The table lists the densities of 12 crystals of two elements, which we calculate with PW91 in SIESTA. The column for the mean atomic mass follows from each formula and needs no calculation.

| crystal | structure | density (g/cm³) | mean atomic mass (u) |
|---|---|---|---|
| YBi2 | Cmce | 9.050 | 169.0 |
| IrTe2 | C2/m | 9.911 | 149.1 |
| Zn3P2 | Pn-3m | 4.543 | 51.6 |
| SnSb | P4/mmm | 6.615 | 120.2 |
| ZnS | zinc blende | 3.958 | 48.7 |
| AlAs | rock salt | 4.471 | 51.0 |
| WMo2 | Fmmm | 13.003 | 125.2 |
| MnZn3 | Cu3Au type | 7.818 | 62.8 |
| Au5Sn | R32 | 16.274 | 183.9 |
| TiSi | rock salt | 3.789 | 38.0 |
| ReB2 | P6_3/mmc | 12.474 | 69.3 |
| Ga3Pt2 | P-3m1 | 11.561 | 119.9 |

The largest value of the density belongs to Au5Sn (16.274 g/cm³) and the smallest to TiSi (3.789 g/cm³). The mean atomic mass and the density tend to move together: where the mean atomic mass is higher, the density is usually higher too. A case that does not fit is the comparison of YBi2 (mean atomic mass 169.0 u, density 9.050 g/cm³) with ReB2 (mean atomic mass 69.3 u, density 12.474 g/cm³), where the higher mean atomic mass is accompanied by a lower density. The lower density of YBi2 compared with ReB2 comes from the room its atoms take up. Its volume per atom is 31.000 Å³, that of ReB2 is 9.222 Å³, and this difference more than offsets the heavier atoms of YBi2. For the 3 crystals that contain zinc, the mean density is 5.440 g/cm³, compared with 9.683 g/cm³ for the rest.